### Table: distance to the site's neighbours and substitution energy of selenium-doped crystals

Each row of the table is one of 11 selenium-doped crystals. The columns hold distance to the site's neighbours and substitution energy, and these were computed in MACE with MACE-MPA-0.

```
crystal    crystal structure                             defect  mean distance to neighbours (Å)  substitution energy (eV)
AlInAs2                P-4m2         Se-doped, cell of 32 atoms                             2.68                    −0.256
Si3Ge3N8                  Pm         Se-doped, cell of 28 atoms                             2.31                     3.513
CuS                 P6_3/mmc         Se-doped, cell of 36 atoms                             2.36                     0.379
Ge3N4                 P6_3/m         Se-doped, cell of 42 atoms                             1.89                     4.876
Si3N4                   P31c         Se-doped, cell of 28 atoms                             2.22                     4.736
SbS2                       –  Se-doped, sheet, cell of 30 atoms                             2.59                     0.022
Mg2ZnCl6                   –  Se-doped, sheet, cell of 27 atoms                             2.51                     2.026
AlAgO2                  R-3m         Se-doped, cell of 52 atoms                             2.37                     5.013
InP              zinc blende         Se-doped, cell of 32 atoms                             2.58                     2.122
Y2C2IBr                    –  Se-doped, sheet, cell of 24 atoms                             2.81                     0.971
Ge4P2BrCl                  –  Se-doped, sheet, cell of 32 atoms                             2.48                     0.750
```

Of all the crystals here, Se-doped AlAgO2 has the highest substitution energy, with 5.013 eV. The lowest substitution energy is found for Se-doped AlInAs2, with −0.256 eV. For most crystals here, the substitution energy and the distance to the site's neighbours change in opposite directions. A higher substitution energy usually comes with a smaller distance to the site's neighbours. Not every pair fits. Compare Se-doped InP (substitution energy 2.122 eV, distance to the site's neighbours 2.58 Å) with Se-doped CuS (substitution energy 0.379 eV, distance to the site's neighbours 2.36 Å). The substitution energy is higher for Se-doped InP, and yet the distance to the site's neighbours is larger. The 3 crystals that contain nitrogen have a mean substitution energy of 4.375 eV. For the rest, the mean is 1.378 eV.